### A table of crystals with the rutile structure: lattice parameter a and density

Using HSE06 in the unnamed plane-wave code, we calculated the lattice parameter a and density of 16 crystals with the rutile structure, and the results are collected in the table below.

| crystal | a (Å) | density (g/cm³) |
|---|---|---|
| TiSe2 | 6.1720 | 5.1 |
| TiS2 | 5.8494 | 3.2 |
| VS2 | 5.6880 | 3.8 |
| CoGe2 | 5.6369 | 7.0 |
| IrSe2 | 5.6070 | 9.5 |
| RuSe2 | 5.5728 | 7.2 |
| IrS2 | 5.3138 | 8.2 |
| RuS2 | 5.2826 | 5.4 |
| Ti2N | 4.9117 | 5.0 |
| SnO2 | 4.7553 | 6.9 |
| TiO2 | 4.5811 | 4.3 |
| VO2 | 4.5250 | 4.7 |
| IrO2 | 4.4720 | 11.9 |
| RuO2 | 4.4469 | 7.2 |
| GeO2 | 4.4086 | 6.2 |
| SiO2 | 4.1802 | 4.3 |

Of all the crystals here, TiSe2 has the largest lattice parameter a, at 6.1720 Å, and SiO2 the smallest lattice parameter a, at 4.1802 Å. As far as this table goes, the density and the lattice parameter a seem to be unrelated. Moving one element down its group, the lattice parameter a rises at every step: SiO2 4.1802 Å, GeO2 4.4086 Å, SnO2 4.7553 Å.